## Point defects in crystals that contain zinc: calculated substitution energy, change in volume per atom and distance to the site's neighbours

This table collects the substitution energy, change in volume per atom and distance to the site's neighbours of 11 point defects in crystals that contain zinc. Each value was calculated in SevenNet with SevenNet-0+D3(BJ).

```
crystal    crystal structure                                                              defect  substitution energy (eV)  change in volume (%)  mean distance to neighbours (Å)
ZnCd5Se6                  R3                                          Al-doped, cell of 24 atoms                    -0.568                 -1.82                            2.429
Zn3CdSe4                Pmm2  I-doped, +1.2% biaxial strain in the (100) plane, cell of 32 atoms                    -0.070                  1.24                            2.780
RbZn4As3              P4/mmm                                          Cs-doped, cell of 32 atoms                    -0.006                  1.37                            3.870
Zn2SeS                Pmn2_1                                          Br-doped, cell of 32 atoms                     0.312                  1.62                            2.602
ZrZnO3                   R3c                                          In-doped, cell of 40 atoms                     0.369                  1.72                            2.125
ZnGeN2                   R3m                                           S-doped, cell of 28 atoms                     0.412                  5.15                            2.320
ZnCdTe2                 P3m1                                          Mn-doped, cell of 36 atoms                     0.572                  0.26                            2.705
MgZnCl4                P-4m2                                          Al-doped, cell of 24 atoms                     0.680                 -1.00                            2.169
MgZnGe2O6                 R3                                          Au-doped, cell of 40 atoms                     4.181                  1.80                            2.077
MgZnO2                 P-4m2   Cu-doped, +2% biaxial strain in the (001) plane, cell of 32 atoms                     5.007                 -0.34                            2.008
Mg5ZnO6                 Cmmm                                          Au-doped, cell of 48 atoms                     7.050                  2.36                            2.310
```

In general, a higher substitution energy goes with a smaller distance to the site's neighbours, although the trend is not strict. The comparison of Cs-doped RbZn4As3 with Al-doped ZnCd5Se6 departs from the trend: the substitution energy is -0.006 eV for Cs-doped RbZn4As3 and -0.568 eV for Al-doped ZnCd5Se6, but the distance to the site's neighbours is 3.870 Å and 2.429 Å, so Cs-doped RbZn4As3 has the larger value. Another counterexample is given by Mn-doped ZnCdTe2 and In-doped ZrZnO3. With 0.572 eV, the substitution energy of Mn-doped ZnCdTe2 is higher than the 0.369 eV of In-doped ZrZnO3, whereas the distance to the site's neighbours of Mn-doped ZnCdTe2, 2.705 Å, is larger than that of In-doped ZrZnO3, 2.125 Å. Splitting the table by whether the crystals contain magnesium gives a mean substitution energy of 4.229 eV for those 4 and 0.146 eV for the rest. With 7.050 eV, the substitution energy of Au-doped Mg5ZnO6 is the highest in the table. That of Al-doped ZnCd5Se6, -0.568 eV, is the lowest. Each defect is neutral. Its energy is taken for atoms exchanged with the pure elements.